A comparison of electron mean free path at 300 K, shear modulus, product of resistivity and mean free path and elastic constant C11 among crystals that contain molybdenum

The table below lists the electron mean free path at 300 K, shear modulus, product of resistivity and mean free path and elastic constant C11 of 15 crystals that contain molybdenum, calculated with PBEsol in the unnamed code. Whether all of these crystals can be made is not something calculations of this kind can answer. Some of them exist only on paper.

```
crystal	electron mean free path at 300 K (nm)	shear modulus (GPa)	resistivity × mean free path (×10⁻¹⁶ Ω m²)	C11 (GPa)
TaWMoN3 (P3m1)	1.82	186	8.33	657
Ti2CuMo (P4/mmm)	3.37	47	8.53	245
Cu2Mo (P6/mmm)	4.27	91	7.91	345
TaMo2CN2 (P3m1)	5.63	218	13.35	642
Al2PtMo (P4/mmm)	6.72	66	11.39	281
WMoC (R3m)	7.09	142	8.29	520
TaWMoP3 (P3m1)	7.58	140	12.71	345
Ta3Mo2 (R-3m)	10.81	88	8.59	348
Ta2Mo3 (I4/mmm)	16.73	107	7.59	452
Nb2Mo3 (I4/mmm)	17.30	96	7.89	430
NbMo2 (P-3m1)	17.32	104	6.81	384
TaWMo2 (F-43m)	17.79	120	8.44	474
TaMo2 (P4/mmm)	18.53	108	7.65	447
TaW2Mo3 (P4/mmm)	19.09	134	7.92	509
TaW2Mo (F-43m)	20.39	128	8.33	491
```

The shear modulus ranges from 47 GPa for Ti2CuMo to 218 GPa for TaMo2CN2. Sorting the table by shear modulus shows the elastic constant C11 mostly increasing along with it.

The trend has exceptions. TaWMoP3 has a higher shear modulus than Ta2Mo3 (140 GPa against 107 GPa), yet its elastic constant C11, 345 GPa, is lower than that of Ta2Mo3, 452 GPa. WMoC and TaWMoP3 have nearly the same shear modulus (142 GPa and 140 GPa), but their elastic constant C11 differs clearly: 520 GPa against 345 GPa. Averaged over the 9 crystals that contain tantalum, the shear modulus is 137 GPa. For the remaining crystals the mean is 91 GPa.